What follows are calculated minimum optical phonon frequency, mean nearest-neighbour distance, band gap and maximum zone-centre phonon frequency without LO shift for 9 crystals that contain strontium. I did the calculations in VASP at the r2SCAN level.

| crystal | min. optical phonon at Γ (cm⁻¹) | mean nearest-neighbour distance (Å) | band gap (eV) | max. phonon at Γ, no LO shift (cm⁻¹) |
|---|---|---|---|---|
| SrIn2As2 (P6_3/mmc) | 32.51 | 2.810 | 0.00 | 208.07 |
| SrPbO3 (cubic perovskite) | -90.03 | 2.294 | 0.00 | 634.53 |
| SrSi2 (CdI2 type) | 152.36 | 2.673 | 0.00 | 416.64 |
| SrPdTe (I4_1md) | 44.75 | 2.906 | 0.24 | 169.21 |
| SrPbPBr (Pmm2) | -26.53 | 2.824 | 0.35 | 283.37 |
| SrCaAsCl (Pmmm) | 50.38 | 2.915 | 0.46 | 233.73 |
| SrAs2C (R-3m) | 78.03 | 2.118 | 1.02 | 1151.65 |
| Sr2CaSe3 (P-3m1) | 79.94 | 3.067 | 2.59 | 231.96 |
| BaSr2O3 (P-3m1) | 67.62 | 2.628 | 3.17 | 432.40 |

I see a general trend: a larger mean nearest-neighbour distance usually comes with a lower maximum zone-centre phonon frequency without LO shift. Compare SrCaAsCl with SrIn2As2. The mean nearest-neighbour distance of SrCaAsCl is 2.915 Å, that of SrIn2As2 2.810 Å, but the maximum zone-centre phonon frequency without LO shift of SrCaAsCl, 233.73 cm⁻¹, is higher than that of SrIn2As2, 208.07 cm⁻¹. Of all the crystals here, Sr2CaSe3 has the largest mean nearest-neighbour distance, 3.067 Å, and SrAs2C the smallest mean nearest-neighbour distance, 2.118 Å. If you see a negative frequency in the table, please read it as an imaginary one. I take that as a sign that the structure is not stable in this form.